This table gives calculated values, not measured ones: the mean nearest-neighbour distance, minimum direct gap and electron affinity of 6 films with (11-20) faces, obtained with r2SCAN in VASP 6.6.1.

```
crystal	crystal structure	film	mean nearest-neighbour distance (Å)	minimum direct gap (eV)	electron affinity (eV)
GaHgSbTe(11-20)	R3m	8.9 Å	2.666	1.1	4.07
MgTe(11-20)	wurtzite	13.7 Å	2.756	3.3	2.88
Al2InBP4(11-20)	P3m1	9.4 Å	2.213	1.2	3.97
KNO3(11-20)	R3m	8.3 Å	1.556	3.6	2.82
GaIn4As5(11-20)	R3m	4.2 Å	2.534	2.0	3.51
Ga2PN(11-20)	R3m	7.0 Å	2.010	1.3	4.20
```

KNO3(11-20) has the largest minimum direct gap in the table, at 3.6 eV, and GaHgSbTe(11-20) the smallest, at 1.1 eV. The table shows a tendency for the minimum direct gap to decrease as the electron affinity increases. The tendency does not hold between Ga2PN(11-20) and GaHgSbTe(11-20): the electron affinity is 4.20 eV for Ga2PN(11-20) and 4.07 eV for GaHgSbTe(11-20), but the minimum direct gap is 1.3 eV for Ga2PN(11-20) and 1.1 eV for GaHgSbTe(11-20), so Ga2PN(11-20) has the larger minimum direct gap. The 3 crystals that contain gallium have a mean minimum direct gap of 1.5 eV, the others a mean of 2.7 eV.